Table 1 gives calculated values of longitudinal speed of sound, density and lattice parameter b for 10 crystals of space group Cmme. The calculations used PET-OMat-S and were run in UPET 0.3.1.

| crystal | longitudinal speed of sound (km/s) | density (g/cm³) | b (Å) |
|---|---|---|---|
| VMoSi4 | 8.30 | 5.414 | 7.8414 |
| WMoSi4 | 7.27 | 7.964 | 7.8728 |
| Al2CoCu | 6.45 | 5.850 | 7.9096 |
| VMoGe4 | 6.05 | 7.990 | 8.3057 |
| Mg3SbAs | 4.67 | 3.364 | 9.4814 |
| HfCoPtSi2 | 5.10 | 11.096 | 10.0934 |
| ScGeSbS4 | 5.23 | 3.925 | 10.6484 |
| ScGeSbSe4 | 4.19 | 5.206 | 11.0730 |
| MnFeCo | 5.37 | 8.235 | 12.0526 |
| ScGeBiTe4 | 3.45 | 6.192 | 12.1750 |

The data show a tendency for the lattice parameter b and the longitudinal speed of sound to move in opposite directions. A crystal with a larger lattice parameter b mostly has a lower longitudinal speed of sound. One exception concerns MnFeCo and Mg3SbAs. Of the two, MnFeCo has the larger lattice parameter b, at 12.0526 Å compared with 9.4814 Å. Its longitudinal speed of sound of 5.37 km/s is nevertheless higher than the 4.67 km/s found for Mg3SbAs.